Comparison of crystals that contain gold by Fermi velocity and density of states near the Fermi level

Calculated values of Fermi velocity and density of states near the Fermi level for 17 crystals that contain gold are collected in the table. All calculations used WC and were run in FLEUR. Structural relaxation preceded these calculations and used PBEsol.

```json
[
  {"crystal": "CuAu (Amm2)", "mean Fermi velocity (×10⁵ m/s)": 11.55, "DOS within 0.2 eV of the Fermi level (states/eV per atom)": 0.3},
  {"crystal": "AgAu2Bi (F-43m)", "mean Fermi velocity (×10⁵ m/s)": 10.06, "DOS within 0.2 eV of the Fermi level (states/eV per atom)": 0.4},
  {"crystal": "Cu2AuBi (F-43m)", "mean Fermi velocity (×10⁵ m/s)": 7.33, "DOS within 0.2 eV of the Fermi level (states/eV per atom)": 0.5},
  {"crystal": "AuPdSnSb (P3m1)", "mean Fermi velocity (×10⁵ m/s)": 8.73, "DOS within 0.2 eV of the Fermi level (states/eV per atom)": 0.4},
  {"crystal": "AuSn2 (fluorite)", "mean Fermi velocity (×10⁵ m/s)": 9.61, "DOS within 0.2 eV of the Fermi level (states/eV per atom)": 0.5},
  {"crystal": "LuAu (CsCl type)", "mean Fermi velocity (×10⁵ m/s)": 7.19, "DOS within 0.2 eV of the Fermi level (states/eV per atom)": 0.5},
  {"crystal": "Mg2CdAu (Heusler)", "mean Fermi velocity (×10⁵ m/s)": 12.81, "DOS within 0.2 eV of the Fermi level (states/eV per atom)": 0.3},
  {"crystal": "LiAu2 (CdI2 type)", "mean Fermi velocity (×10⁵ m/s)": 11.95, "DOS within 0.2 eV of the Fermi level (states/eV per atom)": 0.3},
  {"crystal": "ScAlAu2 (Heusler)", "mean Fermi velocity (×10⁵ m/s)": 7.04, "DOS within 0.2 eV of the Fermi level (states/eV per atom)": 0.4},
  {"crystal": "AuW (CsCl type)", "mean Fermi velocity (×10⁵ m/s)": 3.75, "DOS within 0.2 eV of the Fermi level (states/eV per atom)": 1.3},
  {"crystal": "Zn2Au (I4/mmm)", "mean Fermi velocity (×10⁵ m/s)": 11.97, "DOS within 0.2 eV of the Fermi level (states/eV per atom)": 0.3},
  {"crystal": "InAuSn (half-Heusler)", "mean Fermi velocity (×10⁵ m/s)": 10.84, "DOS within 0.2 eV of the Fermi level (states/eV per atom)": 0.3},
  {"crystal": "AgAu2Sb (P-6m2)", "mean Fermi velocity (×10⁵ m/s)": 8.34, "DOS within 0.2 eV of the Fermi level (states/eV per atom)": 0.4},
  {"crystal": "Cu2AuSn (P4/mmm)", "mean Fermi velocity (×10⁵ m/s)": 10.43, "DOS within 0.2 eV of the Fermi level (states/eV per atom)": 0.3},
  {"crystal": "AlCu2Au (F-43m)", "mean Fermi velocity (×10⁵ m/s)": 12.23, "DOS within 0.2 eV of the Fermi level (states/eV per atom)": 0.3},
  {"crystal": "CaLiAlAu (F-43m)", "mean Fermi velocity (×10⁵ m/s)": 5.23, "DOS within 0.2 eV of the Fermi level (states/eV per atom)": 0.5},
  {"crystal": "Ag3Au (R-3m)", "mean Fermi velocity (×10⁵ m/s)": 13.33, "DOS within 0.2 eV of the Fermi level (states/eV per atom)": 0.3}
]
```

The density of states near the Fermi level broadly decreases as the Fermi velocity increases across the table. One departure from this trend concerns AuSn2 and ScAlAu2. Although the Fermi velocity of AuSn2 is higher (9.61 ×10⁵ m/s versus 7.04 ×10⁵ m/s), its density of states near the Fermi level is higher (0.5 states/eV per atom versus 0.4 states/eV per atom). At the top of the Fermi velocity scale stands Ag3Au with 13.33 ×10⁵ m/s, at the bottom AuW with 3.75 ×10⁵ m/s.